The table below lists the work function and density of states near the Fermi level of 11 films that contain phosphorus, all calculated with PBE in PySCF 2.15.1. The crystal structures were relaxed beforehand with PBEsol.

```
crystal         crystal structure                     film  work function (eV)  DOS within 0.2 eV of the Fermi level (states/eV per atom)
In3SbP2(100)                    –    8 Å, P at the surface                4.46                                                       0.63
MoP2(010)                  Cmc2_1                   16.7 Å                4.93                                                       0.23
La2Sb2PTe(100)                  –    9 Å, P at the surface                4.27                                                       0.57
TaNbAsP(100)                 Imm2                    6.7 Å                4.84                                                       0.51
Mo5P2C3(11-20)                  –    7 Å, P at the surface                4.64                                                       0.55
B3SbP2(110)                     –  10 Å, Sb at the surface                3.89                                                       0.18
MoP(11-20)                WC type                    8.0 Å                4.64                                                       0.92
NbPSe(001)                   Immm                    6.2 Å                5.03                                                       0.52
WP(001)                      Pnma                    6.2 Å                4.98                                                       0.78
CdSnAsP(11-20)                R3m                    6.4 Å                5.09                                                       0.35
GeP3(10-11)                  R-3m                   15.4 Å                4.51                                                       0.20
```

The density of states near the Fermi level does not follow the work function in any clear way in this set. For the 3 crystals that contain antimony, the mean work function is 4.21 eV. The rest of the table averages 4.83 eV.